### Chlorine-doped crystals, calculated change in volume per atom and distance to the site's neighbours

10 chlorine-doped crystals. Columns: change in volume per atom and distance to the site's neighbours. Values calculated with PET-OMat-S, run in UPET.

| crystal | crystal structure | defect | change in volume (%) | mean distance to neighbours (Å) |
|---|---|---|---|---|
| ZnSiO3 | Imm2 | Cl-doped, cell of 30 atoms | 5.5 | 2.138 |
| MgZnO2 | P3m1 | Cl-doped, cell of 36 atoms | 4.2 | 2.409 |
| In2Ge2O7 | C2/m | Cl-doped, cell of 33 atoms | 2.7 | 2.220 |
| WC | WC type | Cl-doped, cell of 36 atoms | 1.9 | 2.320 |
| AlCuS2 | I-42d | Cl-doped, cell of 32 atoms | 1.5 | 2.744 |
| GaCuS2 | Cm | Cl-doped, −1% biaxial strain in the (10-10) plane, cell of 32 atoms | 1.3 | 2.498 |
| CdBiS2Br | C2/m | Cl-doped, cell of 30 atoms | 1.2 | 2.907 |
| Li3NbS4 | P-43m | Cl-doped, cell of 32 atoms | 0.0 | 2.696 |
| Zn2TeSe | P-4m2 | Cl-doped, cell of 32 atoms | -0.4 | 2.710 |
| ZrTe | NiAs type | Cl-doped, cell of 36 atoms | -1.1 | 2.855 |

Where the change in volume per atom is larger, the distance to the site's neighbours is mostly smaller. Exception: Cl-doped AlCuS2 has the larger change in volume per atom (1.5 % vs 0.0 % for Cl-doped Li3NbS4), but its distance to the site's neighbours is larger (2.744 Å vs 2.696 Å).

One more deviation concerns Cl-doped CdBiS2Br and Cl-doped Zn2TeSe. Of the two, Cl-doped CdBiS2Br has the larger change in volume per atom, 1.2 % to -0.4 %. Its distance to the site's neighbours (2.907 Å) is nevertheless larger than that of Cl-doped Zn2TeSe (2.710 Å). The 3 crystals that contain oxygen average 2.256 Å in distance to the site's neighbours. The others average 2.676 Å.